# Crystals of space group Pc that contain tellurium and their mean nearest-neighbour distance, lattice parameter b, lattice parameter c and formation energy

We report the mean nearest-neighbour distance, lattice parameter b, lattice parameter c and formation energy of 6 crystals of space group Pc that contain tellurium. The values were obtained from PBEsol calculations in GPAW.

```
crystal     mean nearest-neighbour distance (Å)    b (Å)  c (Å)  formation energy (eV/atom)
AlGaAg2Te4                               2.6586   8.8724  7.509                       -0.26
Na2AlGaTe4                               2.7336  10.1521  7.214                       -0.58
Li2AlGaTe4                               2.6509   8.9812  7.389                       -0.62
AlGaCu2Te4                               2.5674   8.4823  7.323                       -0.27
Ga2Cu2Te3S                               2.4238   8.2401  7.074                       -0.31
ZrSnTeSeS2                               2.6106  11.1531  7.322                       -0.80
```

On the whole, the lattice parameter b and the formation energy move in opposite directions, with a larger lattice parameter b mostly matching a lower formation energy. A departure from this pattern appears for AlGaAg2Te4 and Ga2Cu2Te3S. The lattice parameter b is larger for AlGaAg2Te4 (8.8724 Å) than for Ga2Cu2Te3S (8.2401 Å), yet the formation energy is higher for AlGaAg2Te4 (-0.26 eV/atom) than for Ga2Cu2Te3S (-0.31 eV/atom). The largest lattice parameter b in the table belongs to ZrSnTeSeS2, at 11.1531 Å, and the smallest lattice parameter b to Ga2Cu2Te3S, at 8.2401 Å. The lattice parameter b is almost equal for AlGaAg2Te4 (8.8724 Å) and Li2AlGaTe4 (8.9812 Å), whereas the formation energy is -0.26 eV/atom and -0.62 eV/atom, respectively.